I calculated the Fermi velocity, density of states near the Fermi level, formation energy and volume per atom of 10 crystals of space group P4/mmm that contain carbon with LDA, using VASP 6.6.1, and the table lists the results.

| crystal | mean Fermi velocity (×10⁵ m/s) | DOS within 0.2 eV of the Fermi level (states/eV per atom) | formation energy (eV/atom) | volume per atom (Å³) |
|---|---|---|---|---|
| TaWC2 | 8.40 | 0.4 | -0.2263 | 10.5 |
| HfTiCN | 6.96 | 0.3 | -1.6115 | 10.5 |
| TiTaC2 | 6.81 | 0.3 | -0.8534 | 10.3 |
| TiNbC2 | 6.19 | 0.3 | -0.7573 | 10.3 |
| VMoC2 | 5.69 | 0.5 | -0.2197 | 9.4 |
| TaVCN | 5.35 | 0.5 | -0.9512 | 9.6 |
| TaVC2 | 5.32 | 0.5 | -0.5281 | 9.9 |
| NbVC2 | 5.19 | 0.5 | -0.4951 | 9.9 |
| TiAlC2 | 4.26 | 0.5 | -0.1005 | 9.6 |
| TiCrCN | 2.99 | 0.8 | -0.8437 | 8.8 |

I see a general tendency for the density of states near the Fermi level to be lower in crystals whose volume per atom is larger. The tendency does not hold for TaWC2 and TiTaC2: with 10.5 Å³ the volume per atom of TaWC2 is larger than the 10.3 Å³ of TiTaC2, while the density of states near the Fermi level of TaWC2, 0.4 states/eV per atom, is higher than that of TiTaC2, 0.3 states/eV per atom.

Not all of these crystals need be possible to make, and calculations of this kind cannot settle the question. Some exist only on paper.